Sheets that contain selenium compared by density of states near the Fermi level and work function

The table below lists 7 sheets that contain selenium with their density of states near the Fermi level and work function, all of them calculated with PBE in Quantum ESPRESSO 7.5. The crystal structures were relaxed beforehand with PBEsol, and these calculations start from those structures.

| crystal | DOS within 0.2 eV of the Fermi level (states/eV per atom) | work function (eV) |
|---|---|---|
| WSeC | 0.3 | 4.0 |
| NbFeSe4 | 0.3 | 4.7 |
| HfWSe4 | 0.5 | 4.8 |
| HfNbSe4 | 0.4 | 5.0 |
| NbNiSe4 | 0.4 | 5.0 |
| TaSe2 | 0.8 | 5.4 |
| NbSe2 | 0.9 | 5.5 |

There is a tendency here: where the work function is larger, the density of states near the Fermi level is usually higher too. Compare HfNbSe4 with HfWSe4. The work function is larger for HfNbSe4 (5.0 eV against 4.8 eV), but the density of states near the Fermi level of HfNbSe4 is lower (0.4 states/eV per atom against 0.5 states/eV per atom).